This brief covers 14 point defects in crystals that contain silicon. Their outward shift of the neighbours, maximum shift of a host atom and defect formation energy were calculated with r2SCAN, run in VASP 6.6.1.

| crystal | crystal structure | defect | mean outward shift of neighbours (Å) | max. shift of a host atom (Å) | defect formation energy (eV) |
|---|---|---|---|---|---|
| Si3C | P3m1 | C-on-Si antisite (site 3 of 9), cell of 36 atoms | -0.33 | 0.42 | -0.632 |
| Si9Sn | R3m | Sn-on-Si antisite (site 6 of 9), cell of 30 atoms | 0.17 | 0.17 | -0.328 |
| Cd3Os4Si3 | C2/m | Cd-on-Os antisite (next to 5 Cd, 4 Os and 4 Si), cell of 30 atoms | 0.06 | 0.20 | -0.059 |
| Zr4HfTiSi4 | P4/m | Ti-on-Zr antisite, cell of 30 atoms | -0.05 | 0.07 | 0.536 |
| W2Si3Ge | P2/m | Ge-on-Si antisite (next to 1 Ge, 4 Si and 5 W), cell of 24 atoms | 0.02 | 0.03 | 0.762 |
| MgSiAs2 | I-42d | Mg-on-Si antisite, cell of 32 atoms | 0.20 | 0.21 | 1.259 |
| Si4GeC | Imm2 | C-on-Si antisite (next to 1 C), cell of 30 atoms | -0.31 | 0.31 | 1.553 |
| YRu2Si2 | I4/mmm | Ru vacancy, cell of 24 atoms | -0.09 | 0.11 | 2.635 |
| Si11Sn | Cm | Si vacancy (site 3 of 11), cell of 23 atoms | 0.21 | 0.90 | 2.780 |
| SiGe | P6_3mc | Ge vacancy (site 2 of 2), cell of 31 atoms | -0.13 | 0.17 | 2.846 |
| Si7Ge2C3 | Cm | Si vacancy (site 7 of 7), cell of 35 atoms | 0.34 | 0.36 | 3.300 |
| TiSiC2 | P3m1 | C-on-Si antisite (site 1 of 2), cell of 32 atoms | -0.18 | 0.18 | 5.041 |
| Si3N4 | P6_3/m | N vacancy (site 2 of 2), cell of 41 atoms | -0.08 | 0.08 | 6.369 |
| MgSiO3 | R3c | Si-on-Mg antisite, cell of 40 atoms | 0.06 | 0.21 | 6.690 |

Sorting by outward shift of the neighbours does not bring the maximum shift of a host atom into any clear order. The maximum shift of a host atom of the Si vacancy in Si11Sn is the largest in the table, at 0.90 Å, and that of the Ge-on-Si antisite in W2Si3Ge the smallest, at 0.03 Å.